## Calculated elastic constant C12, minimum direct gap, Debye temperature and elastic constant C13 for crystals of three elements

We calculated the elastic constant C12, minimum direct gap, Debye temperature and elastic constant C13 of 14 crystals of three elements with r2SCAN+D4, using the unnamed code. The table shows the results.

```
crystal            C12 (GPa)  minimum direct gap (eV)  elastic Debye temperature (K)  C13 (GPa)
LuGaO3 (R-3)             173                    4.634                            431      122.9
InCuO2 (P6_3/mmc)         83                    1.214                            348      112.3
CaMg2N2 (P-3m1)           66                    2.821                            741       56.5
CsS2O6 (R-3m)             61                    1.257                            649       92.0
Ag3SI (R3)                48                    1.434                            155       38.8
GaAlAs2 (R3m)             46                    1.406                            375       36.3
CaMg2As2 (P-3m1)          36                    2.387                            402       26.8
GaAlSb2 (R3m)             34                    0.717                            283       27.7
CaMg2Sb2 (P-3m1)          30                    2.044                            301       22.3
In3AsP2 (I-4m2)           30                    0.739                            283       52.5
H4NF (P6_3mc)             29                    6.840                            339       26.6
CaMg2Bi2 (P-3m1)          26                    1.190                            232       20.3
Li3SI (R3)                13                    4.141                            294       18.0
K3SI (R3)                  8                    2.266                            152        9.8
```

As a tendency, the elastic constant C12 increases with the Debye temperature, so crystals with a higher Debye temperature mostly show a higher elastic constant C12. H4NF and Ag3SI break the pattern. The Debye temperature is 339 K for H4NF and 155 K for Ag3SI, yet the elastic constant C12 of H4NF, 29 GPa, is lower than the 48 GPa of Ag3SI. CaMg2N2 has the highest Debye temperature in the table, 741 K, and K3SI has the lowest, 152 K.